The rows hold 9 crystals that contain hydrogen. Their volume per atom and density are calculated values, obtained with PBE in VASP. The mean atomic masses need no calculation. The formulas fix them.

```
crystal,volume per atom (Å³),mean atomic mass (u),density (g/cm³)
LiH (P-3m1),8.12,3.97,0.81
RbB3H3 (Fm-3m),14.21,17.27,2.02
HBr (Fmmm),26.14,40.46,2.57
Sc2H (Pmna),17.27,30.31,2.91
Ti2H (Cmmm),13.30,32.25,4.03
Nb2H3 (R-3m),10.75,37.77,5.83
Ga6H (I-4),16.95,59.91,5.87
LiTmH4 (Immm),8.47,29.98,5.88
CsTlH2 (P4/mmm),23.21,84.83,6.07
```

Sort the rows by density, and the mean atomic mass mostly rises along with it. Compare LiTmH4 with HBr. The density is 5.88 g/cm³ for LiTmH4 and 2.57 g/cm³ for HBr. The mean atomic mass is 29.98 u and 40.46 u. So LiTmH4 has the higher density and yet the lower mean atomic mass.

HBr is less dense than LiTmH4, although its atoms are heavier. They take up more room: 26.14 Å³ per atom, against 8.47 Å³. Density is mean atomic mass over volume per atom, so this explains it fully. No crystal in the table exceeds CsTlH2 in density, at 6.07 g/cm³. None falls below LiH, at 0.81 g/cm³.